The table below lists the bulk modulus, volume per atom and elastic constant C33 of 16 crystals that contain nitrogen, all calculated with PBE in the unnamed code.

| crystal | bulk modulus (GPa) | volume per atom (Å³) | C33 (GPa) |
|---|---|---|---|
| Sc3Al2N5 (I4/mmm) | 205.92 | 10.42 | 399 |
| TiNb3N4 (P-6m2) | 296.58 | 10.67 | 753 |
| Sc3GaN4 (I4/mmm) | 194.88 | 11.14 | 335 |
| Ge2SnN4 (R3m) | 185.64 | 11.42 | 394 |
| GaN (wurtzite) | 172.37 | 11.76 | 357 |
| Ge3Sn3N8 (R-3m) | 179.93 | 11.95 | 397 |
| MgGeN2 (P3m1) | 127.21 | 12.33 | 263 |
| Sc5PN4 (R-3m) | 169.29 | 12.69 | 325 |
| Ge3N4 (P6_3/m) | 174.34 | 12.73 | 385 |
| Hf3Si3N8 (P-6) | 159.40 | 13.73 | 310 |
| Ga2In3N5 (R3m) | 135.04 | 14.33 | 280 |
| Mg6Zn2BN (P4/mmm) | 56.71 | 17.44 | 117 |
| Sr3AlN3 (P6_3/m) | 55.90 | 19.51 | 120 |
| Ga2InAs2N (P3m1) | 63.89 | 21.33 | 143 |
| BaSrCa2N2Cl2 (R3m) | 49.52 | 22.33 | 94 |
| Ba6GaN5 (P6_3/mcm) | 50.94 | 25.16 | 100 |

Among the crystals in the table, TiNb3N4 has the highest bulk modulus at 296.58 GPa, and BaSrCa2N2Cl2 has the lowest at 49.52 GPa. As a rule of thumb for this set, the higher the bulk modulus, the higher the elastic constant C33, with some exceptions. The trend does not hold for Sc3GaN4 and Ge3Sn3N8. Sc3GaN4 has a higher bulk modulus than Ge3Sn3N8 (194.88 GPa and 179.93 GPa). Its elastic constant C33 of 335 GPa is still lower than the 397 GPa of Ge3Sn3N8.